Crystals of three elements: calculated density and volume per atom

This entry collects density and volume per atom for 16 crystals of three elements. The values come from PET-OMAD-S calculations carried out in UPET. The mean atomic mass is not a calculated result but follows directly from the formula.

<table>
<tr><th>crystal</th><th>structure</th><th>density (g/cm³)</th><th>volume per atom (Å³)</th><th>mean atomic mass (u)</th></tr>
<tr><td>ZnCd4Te5</td><td>Cm</td><td>5.8</td><td>32.90</td><td>115.30</td></tr>
<tr><td>Hg2TeSe</td><td>I-42d</td><td>8.0</td><td>31.65</td><td>151.94</td></tr>
<tr><td>KTlCl2</td><td>P-3m1</td><td>4.2</td><td>31.06</td><td>78.59</td></tr>
<tr><td>Cd5Te2Se3</td><td>R3m</td><td>5.7</td><td>30.51</td><td>105.42</td></tr>
<tr><td>MgCd4Se5</td><td>I-4m2</td><td>5.2</td><td>27.74</td><td>86.88</td></tr>
<tr><td>Cd6As3P</td><td>R-3m</td><td>6.2</td><td>24.89</td><td>93.02</td></tr>
<tr><td>In2PdSn2</td><td>I4mm</td><td>8.4</td><td>22.64</td><td>114.70</td></tr>
<tr><td>KNbSe2</td><td>P6_3/mmc</td><td>5.4</td><td>22.18</td><td>72.49</td></tr>
<tr><td>GaCuSe2</td><td>Pmn2_1</td><td>5.6</td><td>21.69</td><td>72.80</td></tr>
<tr><td>BeCd5Se6</td><td>P-3m1</td><td>6.9</td><td>20.99</td><td>87.07</td></tr>
<tr><td>InCo2Sb</td><td>C2/m</td><td>9.2</td><td>15.99</td><td>88.61</td></tr>
<tr><td>InCN2</td><td>P6_3/mmc</td><td>4.5</td><td>14.26</td><td>38.71</td></tr>
<tr><td>Rh2SiGe</td><td>Pmc2_1</td><td>9.0</td><td>14.13</td><td>76.63</td></tr>
<tr><td>CaSeO4</td><td>I4_1/a</td><td>4.1</td><td>12.28</td><td>30.51</td></tr>
<tr><td>Mg3HgO4</td><td>Cmmm</td><td>6.5</td><td>10.75</td><td>42.19</td></tr>
<tr><td>ScGaN2</td><td>C2</td><td>5.7</td><td>10.35</td><td>35.67</td></tr>
</table>

In terms of volume per atom, ZnCd4Te5 comes top with 32.90 Å³ and ScGaN2 bottom with 10.35 Å³. As a rule, though not always, a higher mean atomic mass comes with a larger volume per atom. In2PdSn2 and KTlCl2 run against this trend. The mean atomic mass of In2PdSn2 is higher (114.70 u versus 78.59 u), while its volume per atom is smaller (22.64 Å³ versus 31.06 Å³). Another exception is InCo2Sb, whose mean atomic mass of 88.61 u is higher than the 72.49 u of KNbSe2, while its volume per atom of 15.99 Å³ is nonetheless smaller than that of KNbSe2, which is 22.18 Å³. ZnCd4Te5 and In2PdSn2 are well matched in mean atomic mass (115.30 u, 114.70 u) yet far apart in volume per atom (32.90 Å³, 22.64 Å³).